We calculated the shear modulus and elastic constant C33 of 19 crystals that contain sulfur with PET-OMAD-S+D3(BJ), using UPET 0.3.1, and collected the results in the table below.

| crystal | shear modulus (GPa) | C33 (GPa) |
|---|---|---|
| NaVSeS (P-6m2) | 52.70 | 151 |
| Be2SeS (I-42d) | 58.98 | 143 |
| CdZnS2 (P3m1) | 22.35 | 130 |
| Zn6TeSe3S2 (P3m1) | 28.17 | 126 |
| Zn2BeSeS2 (I-4m2) | 36.99 | 117 |
| WMoTe2S2 (P-6m2) | 48.97 | 112 |
| MgZn5Te3S3 (P3m1) | 23.94 | 109 |
| BaAg2S2 (P-3m1) | 18.55 | 106 |
| WMo3S8 (P-6m2) | 51.94 | 102 |
| W2Mo2TeSe6S (P3m1) | 46.95 | 97 |
| Mg4CdS5 (I-4m2) | 16.07 | 71 |
| BiSbTe2S (R3m) | 23.84 | 63 |
| As2Te2S (R3m) | 21.60 | 62 |
| Mg2SeS (P-4m2) | 13.15 | 62 |
| BaNa2S2 (P-3m1) | 21.21 | 60 |
| Bi2TeSeS (R3m) | 23.68 | 59 |
| BiSb3S6 (R3m) | 22.84 | 58 |
| BiPS4 (I-4) | 17.74 | 45 |
| K2BaS2 (P-3m1) | 13.06 | 36 |

Crystals with a higher shear modulus tend to have a higher elastic constant C33 as well. Compare W2Mo2TeSe6S and CdZnS2. The shear modulus is 46.95 GPa for W2Mo2TeSe6S and 22.35 GPa for CdZnS2, so W2Mo2TeSe6S has the higher shear modulus. Still, its elastic constant C33 of 97 GPa is lower than the 130 GPa of CdZnS2. BiSb3S6 and Mg4CdS5 are another exception. BiSb3S6 has the higher shear modulus (22.84 GPa against 16.07 GPa), yet its elastic constant C33 is lower than that of Mg4CdS5: 58 GPa against 71 GPa.